**Change in volume per atom and distance to the site's neighbours of arsenic-doped crystals that contain sulfur**

The numbers below are calculated, not measured. They give change in volume per atom and distance to the site's neighbours for 9 arsenic-doped crystals that contain sulfur, from PBE+D3(BJ) runs in the unnamed code.

```
crystal	crystal structure	defect	change in volume (%)	mean distance to neighbours (Å)
SiSnS4	P-4m2	As-doped, cell of 24 atoms	0.71	2.39
Al2SeS	P-6m2	As-doped, cell of 72 atoms	0.01	2.42
NbMoS4	Cm	As-doped, cell of 36 atoms	-0.11	2.59
Hf2Te2SeS	Cm	As-doped, cell of 24 atoms	-0.26	2.63
ReSnS4	P-6m2	As-doped, cell of 24 atoms	-0.35	2.61
In8TeSe6S	R3m	As-doped, cell of 32 atoms	-0.66	2.60
TaW3Te2S6	P3m1	As-doped, cell of 36 atoms	-1.07	2.79
Mo4TeSe4S3	Pm	As-doped, cell of 24 atoms	-1.16	2.54
SnSeS	P3m1	As-doped, cell of 27 atoms	-2.21	2.73
```

There is a rough inverse trend. A larger change in volume per atom mostly comes with a smaller distance to the site's neighbours. As-doped Hf2Te2SeS and As-doped Mo4TeSe4S3 go against this. As-doped Hf2Te2SeS has the larger change in volume per atom of the two (-0.26 % against -1.16 %), but its distance to the site's neighbours is larger: 2.63 Å against 2.54 Å. For distance to the site's neighbours, As-doped TaW3Te2S6 is at the top with 2.79 Å. As-doped SiSnS4 is at the bottom with 2.39 Å.